**Crystals that contain oxygen: maximum zone-centre phonon frequency without LO shift and mean nearest-neighbour distance**

This file holds maximum zone-centre phonon frequency without LO shift and mean nearest-neighbour distance for 15 crystals that contain oxygen. The values come from PET-OMAD-S calculations run in UPET.

\begin{tabular}{lrrr}
\hline
crystal & structure & max. phonon at Γ, no LO shift (cm⁻¹) & mean nearest-neighbour distance (Å) \\
\hline
K3AuO & Pm-3m & 235.8 & 2.814 \\
ZnO & wurtzite & 524.4 & 1.970 \\
ScInO3 & P6\_3/mmc & 633.2 & 2.080 \\
SrHgO2 & R-3m & 645.7 & 2.093 \\
WSnO4 & Cmmm & 652.4 & 2.008 \\
MgCdGe2O6 & R3 & 675.0 & 1.931 \\
TiWO4 & Pnc2 & 706.7 & 1.955 \\
NbAlO4 & P-4m2 & 717.4 & 1.898 \\
W2Te3O3 & Cmmm & 718.3 & 2.189 \\
LiNbO3 & R-3 & 755.9 & 1.935 \\
Li2TaAsO6 & P4/m & 864.4 & 1.960 \\
ZnCdW2O8 & P2 & 871.0 & 1.892 \\
TiAg2WO6 & R3 & 871.1 & 1.958 \\
AlBO3 & R-3c & 1238.7 & 1.491 \\
HfWH2O6 & R-3 & 1311.3 & 1.560 \\
\hline
\end{tabular}

The table shows a trend. Where the mean nearest-neighbour distance is larger, the maximum zone-centre phonon frequency without LO shift is mostly lower. W2Te3O3 is an exception. Its mean nearest-neighbour distance is larger than that of ZnO (2.189 Å against 1.970 Å). Yet its maximum zone-centre phonon frequency without LO shift is higher: 718.3 cm⁻¹ against 524.4 cm⁻¹. The mean nearest-neighbour distance is largest for K3AuO and smallest for AlBO3. The values are 2.814 Å and 1.491 Å.